Computed minimum direct gap, mean nearest-neighbour distance and density for a set of crystals that contain oxygen

The following table contains calculated values of minimum direct gap, mean nearest-neighbour distance and density for 10 crystals that contain oxygen. The calculations were carried out in VASP 6.6.1 with HSE06.

| crystal | minimum direct gap (eV) | mean nearest-neighbour distance (Å) | density (g/cm³) |
|---|---|---|---|
| MgO (wurtzite) | 5.170 | 1.9709 | 2.8 |
| BeO (wurtzite) | 9.622 | 1.6407 | 3.0 |
| SiO2 (I4_1/amd) | 9.257 | 1.7546 | 3.9 |
| Ca2NbAlO6 (Fm-3m) | 4.612 | 2.0502 | 4.4 |
| CaSnO3 (R-3) | 5.155 | 2.1008 | 5.1 |
| BaCaScNbO6 (R3) | 4.861 | 2.1055 | 5.2 |
| Sr3CdO4 (Pm-3m) | 2.092 | 2.5296 | 5.6 |
| MgIn2O4 (spinel) | 3.555 | 2.0749 | 5.9 |
| AlBiO3 (Cm) | 3.854 | 1.9035 | 7.9 |
| BaGe2PbO6 (Fm-3m) | 1.392 | 2.0944 | 8.4 |

The largest minimum direct gap in the table is found for BeO (9.622 eV), and the smallest minimum direct gap for BaGe2PbO6 (1.392 eV). When the crystals are compared in pairs, the one with the higher density usually has the smaller minimum direct gap. An exception to this tendency is formed by AlBiO3 and Sr3CdO4. The density of AlBiO3 is higher (7.9 g/cm³ against 5.6 g/cm³), yet its minimum direct gap (3.854 eV) is larger than that of Sr3CdO4 (2.092 eV).